The Fermi velocity and density of states near the Fermi level of crystals that contain zirconium as calculated

I used FLEUR with PBE to calculate the Fermi velocity and density of states near the Fermi level of 12 crystals that contain zirconium. The table collects the results. I did not calculate the mean atomic mass. It follows directly from the formula of each crystal.

| crystal | structure | mean Fermi velocity (×10⁵ m/s) | DOS within 0.2 eV of the Fermi level (states/eV per atom) | mean atomic mass (u) |
|---|---|---|---|---|
| ZrN | rock salt | 10.1 | 0.34 | 52.62 |
| ZrNbN2 | R-3m | 8.1 | 0.37 | 53.04 |
| Zr2CN | P4/mmm | 8.0 | 0.25 | 52.12 |
| ZrNbN2 | P4/mmm | 7.9 | 0.46 | 53.04 |
| ZrTiN2 | R-3m | 6.6 | 0.41 | 41.78 |
| ZrC | rock salt | 5.6 | 0.15 | 51.62 |
| ZrAgS2 | R3m | 4.6 | 0.42 | 65.80 |
| ZrTaGe2 | R-3m | 4.4 | 0.55 | 104.36 |
| ZrTaSi2 | R-3m | 4.3 | 0.58 | 82.09 |
| ZrZn3 | Cu3Au type | 4.2 | 0.68 | 71.84 |
| ZrH | P4_2/mmc | 3.5 | 0.54 | 46.12 |
| ZrTaN2 | P3m1 | 2.9 | 0.72 | 75.05 |

Crystals with a higher density of states near the Fermi level mostly have a lower Fermi velocity. One deviation concerns ZrNbN2 (R-3m) and ZrC: with 0.37 states/eV per atom against 0.15 states/eV per atom, ZrNbN2 (R-3m) has the higher density of states near the Fermi level, yet its Fermi velocity, 8.1 ×10⁵ m/s, is higher than the 5.6 ×10⁵ m/s of ZrC.

Compared with ZrH, ZrTaSi2 is also out of line. Its density of states near the Fermi level is higher (0.58 states/eV per atom against 0.54 states/eV per atom), whereas its Fermi velocity is higher (4.3 ×10⁵ m/s against 3.5 ×10⁵ m/s). The Fermi velocity of ZrN, 10.1 ×10⁵ m/s, is the highest in the table, and that of ZrTaN2, 2.9 ×10⁵ m/s, is the lowest. I split the table into the 6 crystals that contain nitrogen and the others. The mean Fermi velocity is 7.3 ×10⁵ m/s for the first group and 4.4 ×10⁵ m/s for the second.